Bulk modulus and lattice parameter a of crystals of space group P-3m1 that contain phosphorus

This table holds calculated bulk modulus and lattice parameter a for 6 crystals of space group P-3m1 that contain phosphorus. The method was SevenNet-l3i5, and the program was SevenNet 0.13.0. The mean atomic masses are fixed by the formulas and were not calculated.

| crystal | mean atomic mass (u) | bulk modulus (GPa) | a (Å) |
|---|---|---|---|
| Nb4BPO2 | 55.7 | 239.3 | 3.0459 |
| ReMoP2 | 86.0 | 210.6 | 3.2766 |
| MnNiP2 | 43.9 | 161.1 | 3.3291 |
| Nb4BPS2 | 59.7 | 144.7 | 3.3726 |
| Nb4BPTe2 | 83.6 | 131.1 | 3.6258 |
| SrCa2P2 | 45.9 | 38.9 | 4.7222 |

Here lattice parameter a runs against bulk modulus without exception: each order is the reverse of the other.